# Transverse speed of sound and bulk modulus for a set of crystals of four elements

We calculated transverse speed of sound and bulk modulus for 16 crystals of four elements. The method was MACE-MPA-0, and the program was MACE. The formula of each crystal fixes its mean atomic mass. The calculations play no part in it.

| crystal | mean atomic mass (u) | transverse speed of sound (km/s) | bulk modulus (GPa) |
|---|---|---|---|
| Ti4V4CN7 (Amm2) | 32 | 4.9 | 264.24 |
| VW3Si4Ge4 (Imm2) | 84 | 3.8 | 189.86 |
| BaSn2PbO6 (Pmm2) | 68 | 3.1 | 119.06 |
| ScAlBi2O6 (R-3) | 59 | 2.9 | 99.56 |
| Ba4TiRuO8 (Cmmm) | 59 | 2.8 | 95.39 |
| NaLiIr2O6 (R3) | 51 | 2.7 | 155.11 |
| Ca4Zr3HfS12 (Pm) | 50 | 2.6 | 51.67 |
| HfTi2VO8 (Pm) | 38 | 2.6 | 103.56 |
| Mg2Zn2HgO5 (R3m) | 46 | 2.4 | 106.12 |
| Ca2ZnCdO4 (P-42m) | 40 | 2.3 | 79.86 |
| Mg2ZnHgO4 (Amm2) | 47 | 2.2 | 92.24 |
| Zr2HfWS8 (C2/m) | 67 | 2.2 | 41.06 |
| Al3In2Sb4As (Imm2) | 87 | 2.2 | 49.03 |
| TiMnCu2S4 (I-42m) | 45 | 2.2 | 68.73 |
| LiCuAg6O4 (I222) | 65 | 1.6 | 76.49 |
| ZnCdSn2Sb4 (Aem2) | 113 | 1.4 | 39.08 |

Crystals with a higher bulk modulus mostly have a higher transverse speed of sound as well. One exception involves Mg2ZnHgO4 and Ca4Zr3HfS12. Of the two, Mg2ZnHgO4 has the higher bulk modulus, 92.24 GPa to 51.67 GPa. Its transverse speed of sound, at 2.2 km/s, is lower than the 2.6 km/s of Ca4Zr3HfS12.

Mg2Zn2HgO5 and Ba4TiRuO8 form one more exception. Mg2Zn2HgO5 has the higher bulk modulus of the two, 106.12 GPa against 95.39 GPa. Its transverse speed of sound is lower all the same, 2.4 km/s against 2.8 km/s. The highest transverse speed of sound belongs to Ti4V4CN7. The lowest belongs to ZnCdSn2Sb4. The 3 crystals that contain vanadium have a mean transverse speed of sound of 3.8 km/s. The others average 2.4 km/s.